Calculated elastic constant C12 and density for crystals of space group P3m1

For 10 crystals of space group P3m1, the elastic constant C12 and density were computed at the PET-OMat-S+D3(BJ) level with UPET. The values are given in the table.

| crystal | C12 (GPa) | density (g/cm³) |
|---|---|---|
| Ga8Te2SeS5 | 23.4 | 4.6 |
| HgCdTe2 | 35.7 | 6.7 |
| Mg4Te3Se | 34.1 | 3.7 |
| NaLi5Sb2 | 14.1 | 3.2 |
| Si3SnC4 | 88.3 | 4.5 |
| Cd2SeS | 46.5 | 5.2 |
| Zr3SnSe7S | 25.9 | 5.5 |
| Mg2TeS | 39.7 | 3.2 |
| Zn2PBr | 44.2 | 4.3 |
| BaBeS2 | 31.4 | 3.5 |

The extremes of the elastic constant C12 were 88.3 GPa for Si3SnC4 and 14.1 GPa for NaLi5Sb2. Within this set of crystals, the density showed no clear dependence on the elastic constant C12.